### Crystals of space group P4_12_12 that contain oxygen: minimum direct gaps

The values of minimum direct gaps shown here for 7 crystals of space group P4_12_12 that contain oxygen were obtained from calculations with HSE06, run in VASP. Before these calculations, all structures were relaxed with PBEsol. The mean atomic mass depends only on the formula of a crystal and is therefore not part of the calculated results.

```
crystal	minimum direct gap (eV)	mean atomic mass (u)
LiInO2	3.27	38.4
LiGaO2	5.08	27.2
TiO2	4.95	26.6
LiScO2	5.91	21.0
SiO2	7.40	20.0
LiAlO2	6.53	16.5
CO2	9.08	14.7
```

On the whole, minimum direct gap and mean atomic mass move in opposite directions here: where the minimum direct gap is larger, the mean atomic mass is mostly lower. A departure from this pattern is seen for LiGaO2 and TiO2. Their minimum direct gaps are 5.08 eV and 4.95 eV, so LiGaO2 has the larger minimum direct gap, but the mean atomic masses are 27.2 u and 26.6 u, so the mean atomic mass of LiGaO2 is higher. In minimum direct gap, the table spans from LiInO2, at 3.27 eV, up to CO2, at 9.08 eV.